### Calculated formation energy and net spin moment per atom of crystals of four elements

Calculated formation energy and net spin moment per atom are given for 14 crystals of four elements, using PBE+D3(BJ) as implemented in VASP. The mean atomic mass is not a calculated result but follows from the formula.

| crystal | structure | formation energy (eV/atom) | mean atomic mass (u) | net moment per atom (μB) |
|---|---|---|---|---|
| ZrHfVTe6 | P3m1 | -0.6478 | 120.7 | 0.136 |
| Re2TeSeS2 | P3m1 | -0.1505 | 107.2 | 0.082 |
| VPd2Te4Se2 | P3m1 | -0.2832 | 103.6 | 0.182 |
| ReMoSe3S | P3m1 | -0.4527 | 91.9 | 0.030 |
| VBiP2Br2 | Pm | -0.2543 | 80.3 | 0.035 |
| VAlAs2I2 | Amm2 | -0.2112 | 80.3 | 0.000 |
| Zr3V2Se8S2 | P3m1 | -1.0793 | 71.4 | 0.142 |
| NbFeW2S8 | P3m1 | -0.8522 | 64.4 | 0.123 |
| MgTiP2Se6 | C2 | -0.5369 | 60.8 | 0.105 |
| ZrTiBr3Cl3 | P31m | -1.6660 | 60.6 | 0.042 |
| Ti2ReWS8 | P3m1 | -0.9619 | 60.2 | 0.041 |
| VWMo2S8 | P-6m2 | -0.9883 | 56.9 | 0.065 |
| V2WMoS8 | P3m1 | -0.9837 | 53.2 | 0.128 |
| VGaSe2O2 | P-6m2 | -0.9541 | 51.8 | 0.078 |

In this set, formation energy and net spin moment per atom appear unrelated. On average, net spin moment per atom is 0.133 μB for the 3 crystals that contain tellurium and 0.072 μB for the rest.